**Films with (10-11) faces: mean nearest-neighbour distance and surface energy**

For each of 6 films with (10-11) faces, the table shows the mean nearest-neighbour distance and surface energy. These are calculated values (PBE, CP2K 2026.2).

| crystal | crystal structure | film | mean nearest-neighbour distance (Å) | surface energy (J/m²) |
|---|---|---|---|---|
| GeSb2Te4(10-11) | R-3m | 7.5 Å | 2.8666 | 0.24 |
| Te(10-11) | P3_121 | 9.5 Å | 2.9028 | 0.17 |
| Mo2N(10-11) | R-3m | 12.2 Å | 2.1206 | 2.27 |
| MgGeO3(10-11) | R-3 | 8.2 Å | 1.8800 | 1.56 |
| Ni3S2(10-11) | R32 | 8.1 Å | 2.2263 | 0.68 |
| Al4Cd(10-11) | R-3m | 7.5 Å | 2.7556 | 0.68 |

By mean nearest-neighbour distance, Te(10-11) comes out on top with 2.9028 Å and MgGeO3(10-11) at the bottom with 1.8800 Å. The surface energy mostly goes down as the mean nearest-neighbour distance goes up. The tendency does not hold for Mo2N(10-11) and MgGeO3(10-11). With 2.1206 Å, Mo2N(10-11) has a larger mean nearest-neighbour distance than MgGeO3(10-11) (1.8800 Å), while its surface energy, 2.27 J/m², is higher than that of MgGeO3(10-11) (1.56 J/m²).